## Formation energy, density and mean nearest-neighbour distance of crystals of space group R-3c

Calculated values of formation energy, density and mean nearest-neighbour distance for 12 crystals of space group R-3c follow. Method: MACE-MPA-0. Program: MACE.

| crystal | formation energy (eV/atom) | density (g/cm³) | mean nearest-neighbour distance (Å) |
|---|---|---|---|
| ZnSiO3 | -2.053 | 4.2 | 1.71 |
| SrTiO3 | -3.296 | 5.0 | 2.11 |
| Gd2O3 | -3.588 | 7.7 | 2.28 |
| GaBiO3 | -1.608 | 9.0 | 2.08 |
| Ti3O2 | -2.182 | 5.2 | 2.09 |
| TaHO3 | -2.207 | 8.3 | 1.59 |
| AlGaO3 | -2.489 | 5.1 | 1.85 |
| LaCuO3 | -2.167 | 7.0 | 2.07 |
| ScTiO3 | -3.162 | 4.3 | 2.02 |
| AlBiO3 | -2.203 | 8.4 | 2.03 |
| TaCu5 | 0.159 | 10.5 | 2.59 |
| Na3CuO2 | -1.186 | 3.0 | 2.10 |

In this table, the formation energy does not follow the density in any clear way. TaCu5 has the highest formation energy in the table (0.159 eV/atom), Gd2O3 the lowest formation energy (-3.588 eV/atom).